## Elastic constant C33 and Debye temperature of crystals of space group P-3m1

This page lists the elastic constant C33 and Debye temperature of 10 crystals of space group P-3m1. I calculated all values with MACE-MPA-0 in MACE.

| crystal | C33 (GPa) | elastic Debye temperature (K) |
|---|---|---|
| Ti5NbN6 | 402.27 | 794 |
| Li2ZrN2 | 240.12 | 763 |
| Hf2NbO6 | 324.83 | 498 |
| YGa2InO6 | 235.41 | 494 |
| Ti2Co3Si4 | 222.90 | 448 |
| Ge3SeS2 | 91.59 | 314 |
| Y2PTe2O | 124.23 | 277 |
| Cd2PbS3 | 98.84 | 234 |
| GaAu2BiO4 | 255.14 | 186 |
| Pb6Te5Se | 56.87 | 165 |

The highest Debye temperature in the table belongs to Ti5NbN6 (794 K), the lowest to Pb6Te5Se (165 K). Where the Debye temperature is higher, the elastic constant C33 is usually higher too. One case against the trend: for Ti2Co3Si4 the Debye temperature is 448 K and the elastic constant C33 is 222.90 GPa, for GaAu2BiO4 the Debye temperature is 186 K and the elastic constant C33 is 255.14 GPa. The higher Debye temperature here comes with the lower elastic constant C33.